Computed defect formation energy, maximum atomic spin moment and gap between filled and empty levels across point defects in crystals that contain oxygen

The table lists defect formation energy, maximum atomic spin moment and gap between filled and empty levels for 8 point defects in crystals that contain oxygen, calculated with r2SCAN in VASP.

```
crystal      crystal structure                                      defect  defect formation energy (eV)  max. spin moment of an atom (μB)  gap between filled and empty levels (eV)
Na2O              antifluorite                Na vacancy, cell of 47 atoms                         0.642                             0.131                                     0.000
Li3Al2GaO6                C2/m  Li vacancy (site 1 of 2), cell of 47 atoms                         5.436                             0.113                                     0.000
MgCuO3                     R-3                 O vacancy, cell of 39 atoms                         0.377                             0.677                                     0.000
TaNb3Al4O16               Immm  Al vacancy (site 2 of 2), cell of 23 atoms                        13.092                             0.466                                     0.000
MgZnO2                    P3m1  Zn vacancy (site 1 of 3), cell of 47 atoms                         5.856                             0.179                                     0.000
Zn2Ni3O8                P6_3mc           Zn interstitial, cell of 27 atoms                        −2.264                             0.822                                     0.109
MgMnTeO6                  P312           Te interstitial, cell of 28 atoms                         5.827                             2.591                                     0.168
Na2LiRh3O6                C2/m         Rh-on-Na antisite, cell of 36 atoms                         4.838                             1.538                                     0.997
```

The table shows no consistent connection between defect formation energy and gap between filled and empty levels.